Maximum zone-centre phonon frequency without LO shift, elastic constant C12, Young's modulus and elastic constant C33 of crystals of space group P3m1, calculated values

The table below lists the maximum zone-centre phonon frequency without LO shift, elastic constant C12, Young's modulus and elastic constant C33 of 15 crystals of space group P3m1. I calculated all values with PBE in CP2K 2026.2.

| crystal | max. phonon at Γ, no LO shift (cm⁻¹) | C12 (GPa) | Young's modulus (GPa) | C33 (GPa) |
|---|---|---|---|---|
| AlB2SbP2 | 691 | 46.0 | 180.97 | 247 |
| YGaN2 | 611 | 83.9 | 103.55 | 169 |
| ZnHgS2 | 306 | 42.9 | 57.56 | 115 |
| In4Sb2AsP | 286 | 32.3 | 53.81 | 87 |
| AlGaPN | 526 | 69.9 | 154.94 | 235 |
| B3AsPN | 968 | 168.9 | 215.46 | 461 |
| LiInS2 | 397 | 30.6 | 37.47 | 45 |
| InBSbP | 645 | 36.9 | 109.93 | 188 |
| SiGe | 469 | 39.8 | 135.47 | 172 |
| SiSn2Pb | 397 | 26.9 | 52.45 | 81 |
| Al2GaSbP2 | 422 | 39.4 | 95.54 | 137 |
| Ge2PbC3 | 714 | 58.8 | 237.82 | 314 |
| GaAlAs2 | 346 | 40.5 | 96.92 | 138 |
| ScInN2 | 550 | 109.5 | 128.64 | 165 |
| Al3AsP2 | 429 | 46.0 | 114.61 | 155 |

Among these crystals, the maximum zone-centre phonon frequency without LO shift of B3AsPN is highest, at 968 cm⁻¹, while that of In4Sb2AsP is lowest, at 286 cm⁻¹. Crystals with a higher maximum zone-centre phonon frequency without LO shift mostly have a higher elastic constant C33 as well. Not every pair follows this. For LiInS2 the maximum zone-centre phonon frequency without LO shift is 397 cm⁻¹ and for ZnHgS2 it is 306 cm⁻¹, so LiInS2 has the higher maximum zone-centre phonon frequency without LO shift, yet the elastic constant C33 of LiInS2, 45 GPa, is lower than that of ZnHgS2, 115 GPa. Of the crystals in the table, 3 contain boron. Their mean maximum zone-centre phonon frequency without LO shift is 768 cm⁻¹, against 454 cm⁻¹ for the remaining ones.

Calculations of this kind do not show whether all of these crystals can be made, and some exist only on paper.